**Work function and mean nearest-neighbour distance in single layers**

Below are work function and mean nearest-neighbour distance for 16 single layers. All values come from PBEsol calculations run in GPAW.

```
crystal     work function (eV)  mean nearest-neighbour distance (Å)
AuF2                      6.24                               2.0928
NbW3S8                    5.80                               2.4014
TaNbSb2Se8                5.22                               2.5857
WSnSe4                    5.15                               2.5553
Nb2Te3S                   5.13                               2.5956
MoSe2                     5.07                               2.5154
NbW3Te4Se4                4.99                               2.5900
FeS                       4.87                               2.1561
MoGeTe3                   4.85                               2.6007
SbI2                      4.62                               3.2730
AuC12                     4.57                               1.5661
MgGe12                    4.54                               2.4244
NiTe2                     4.51                               2.5318
CdC12                     4.32                               1.6114
AlSb                      4.19                               2.7877
ZrCl                      3.86                               2.6035
```

SbI2 and AuC12 mark the two ends of the range in mean nearest-neighbour distance, with 3.2730 Å and 1.5661 Å. Compared crystal by crystal, work function and mean nearest-neighbour distance follow no recognizable pattern. Similar work function does not mean similar mean nearest-neighbour distance: SbI2 and AuC12 have work functions of 4.62 eV and 4.57 eV, yet mean nearest-neighbour distances of 3.2730 Å and 1.5661 Å.